Using GPAW at the PBEsol level, we have calculated the mean nearest-neighbour distance and net spin moment per atom of 12 crystals that contain oxygen, and the table below sets them side by side.

\begin{tabular}{lrrr}
\hline
crystal & structure & mean nearest-neighbour distance (Å) & net moment per atom (μB) \\
\hline
LaCoO3 & cubic perovskite & 2.0514 & 0.272 \\
Co2TeO & P3m1 & 2.0131 & 0.656 \\
TiCoO3 & R-3 & 1.9077 & 0.600 \\
Sr2CuSeO6 & I4/m & 1.9940 & 0.100 \\
BaSrRuO4 & I4mm & 2.1538 & 0.072 \\
CaLu2CrO6 & R-3 & 2.0101 & 0.200 \\
RuBiO3 & cubic perovskite & 2.1233 & 0.173 \\
HfV3O8 & P-4m2 & 1.9248 & 0.250 \\
VMnO3 & R3c & 1.9479 & 1.189 \\
CdCoO3 & P4/mmm & 1.9919 & 0.478 \\
La3TiAl2O9 & P4/mmm & 2.0531 & 0.045 \\
CuCrO2 & C2/m & 1.8821 & 0.000 \\
\hline
\end{tabular}

The mean nearest-neighbour distance ranges from 1.8821 Å for CuCrO2 up to 2.1538 Å for BaSrRuO4. Within this set of crystals, the net spin moment per atom and the mean nearest-neighbour distance vary without any clear connection between them.